## Calculated maximum zone-centre phonon frequency without LO shift and formation energy for crystals that contain molybdenum

For 11 crystals that contain molybdenum, maximum zone-centre phonon frequency without LO shift and formation energy were calculated with MACE-MPA-0 in MACE, and the table gives the results. Unlike the other columns, mean atomic mass is taken from the formula, not calculated.

| crystal | structure | mean atomic mass (u) | max. phonon at Γ, no LO shift (cm⁻¹) | formation energy (eV/atom) |
|---|---|---|---|---|
| OsMoTe2Se2 | P2/m | 117 | 197 | -0.087 |
| MoSb | WC type | 109 | 214 | 0.263 |
| Hf5MoC4 | P-3m1 | 104 | 600 | -0.577 |
| MoSiSn | P3_212 | 81 | 248 | 0.073 |
| Ni2Pt2MoSi4 | P3m1 | 80 | 353 | -0.230 |
| Ta2Mo2CN3 | P3m1 | 76 | 543 | -0.548 |
| CoNiMo | I4mm | 71 | 212 | 0.076 |
| TiWMoSi3 | Amm2 | 69 | 378 | -0.337 |
| MoSiGe | C2/m | 66 | 369 | -0.311 |
| TiNbMo2N4 | Cm | 49 | 546 | -0.804 |
| Ti3Mo3CN5 | P3m1 | 43 | 602 | -0.931 |

The highest maximum zone-centre phonon frequency without LO shift is that of Ti3Mo3CN5, at 602 cm⁻¹, and the lowest is that of OsMoTe2Se2, at 197 cm⁻¹. Broadly, formation energy falls as maximum zone-centre phonon frequency without LO shift rises. MoSb and OsMoTe2Se2 go against this tendency. The maximum zone-centre phonon frequency without LO shift of MoSb is 214 cm⁻¹ and that of OsMoTe2Se2 is 197 cm⁻¹, but the formation energy of MoSb, 0.263 eV/atom, is higher than that of OsMoTe2Se2, -0.087 eV/atom. Mean maximum zone-centre phonon frequency without LO shift: 582 cm⁻¹ for the 3 crystals that contain carbon, 315 cm⁻¹ for the others.